For 8 films that contain antimony, the table gives minimum direct gap and mean nearest-neighbour distance. Everything in it was computed with PBEsol in VASP.

```
crystal              crystal structure                     film  minimum direct gap (eV)  mean nearest-neighbour distance (Å)
B10Sb2P3N5(11-20)                    –   7 Å, Sb at the surface                    0.724                                1.650
NaSbO2(001)                       C2/c                    8.7 Å                    1.901                                2.057
Zn3SbP5(001)                         –  14 Å, Sb at the surface                    1.722                                2.254
AlGaSbP(11-20)                    P3m1                    8.2 Å                    1.239                                2.416
Ca4SbPO(100)                      I4mm                    4.5 Å                    0.984                                2.500
Ga2In3Sb2As3(11-20)                R3m                    8.6 Å                    0.807                                2.576
Sb2Te2Se(010)                     C2/m                    4.2 Å                    1.213                                2.661
Ca4Sb2Se(11-20)                  P-6m2                   12.4 Å                    0.893                                2.909
```

Ca4Sb2Se(11-20) has the largest mean nearest-neighbour distance in the table (2.909 Å), and B10Sb2P3N5(11-20) has the smallest mean nearest-neighbour distance (1.650 Å). As far as this table goes, the minimum direct gap doesn't follow the mean nearest-neighbour distance in any consistent way.